The distance to the site's neighbours and change in volume per atom below were calculated for 13 point defects in crystals that contain tellurium with PBEsol, using VASP.

| crystal | crystal structure | defect | mean distance to neighbours (Å) | change in volume (%) |
|---|---|---|---|---|
| Te | P3_221 | Br-doped, cell of 27 atoms | 3.149 | -0.36 |
| GeSb2Te4 | R-3m | As-doped, cell of 28 atoms | 2.955 | -1.33 |
| CdHg4Te5 | I-4m2 | 12.5% In | 2.855 | 1.44 |
| CdTe | zinc blende | 25% Nb | 2.723 | -0.54 |
| ZnHg3Te4 | P-43m | 16.7% Al | 2.711 | -0.06 |
| PdTe2 | CdI2 type | 11.1% Mo, −1% biaxial strain in the (0001) plane | 2.706 | 1.44 |
| ReMoTe2S2 | Imm2 | I-doped, cell of 24 atoms | 2.621 | 1.77 |
| Cu2HgSiTe4 | I-42m | Al-doped, cell of 32 atoms | 2.619 | 0.41 |
| BeTe | wurtzite | 12.5% Bi | 2.485 | 0.51 |
| Cd3Hg2Te3Se2 | R3m | 11.1% P | 2.474 | -2.48 |
| Cd6Te2SeS3 | P3m1 | Zn-doped, cell of 36 atoms | 2.473 | -1.26 |
| Zn3Cd3TeS5 | P3m1 | Ga-doped, cell of 36 atoms | 2.434 | 1.33 |
| MgZnTe2 | P3m1 | P-doped, cell of 36 atoms | 2.421 | -1.87 |

I-doped ReMoTe2S2 tops the table in change in volume per atom with 1.77 %, while Cd3Hg2Te3Se2 with 11.1% P is at the bottom with -2.48 %. No clear trend connects change in volume per atom with distance to the site's neighbours in this table.